**Band gaps for a set of crystals of space group P4mm that contain oxygen**

LDA calculations in FLEUR MaX-R8.1 gave the band gaps listed here for 6 crystals of space group P4mm that contain oxygen. All structures had been relaxed with r2SCAN first. The mean atomic mass follows directly from the formula.

| crystal | mean atomic mass (u) | band gap (eV) |
|---|---|---|
| ZrSnO3 | 51.59 | 1.305 |
| NaNbO3 | 32.78 | 1.683 |
| PbTiO3 | 60.61 | 1.753 |
| PbZrO3 | 69.28 | 2.117 |
| HfPbO3 | 86.74 | 2.148 |
| BaHfSnPbO6 | 73.77 | 2.417 |

The band gap is largest for BaHfSnPbO6, at 2.417 eV, and smallest for ZrSnO3, at 1.305 eV. Broadly, band gap and mean atomic mass rise together, so a larger band gap usually means a higher mean atomic mass. NaNbO3 goes against this: its band gap is larger than that of ZrSnO3 (1.683 eV against 1.305 eV), yet its mean atomic mass is lower (32.78 u against 51.59 u).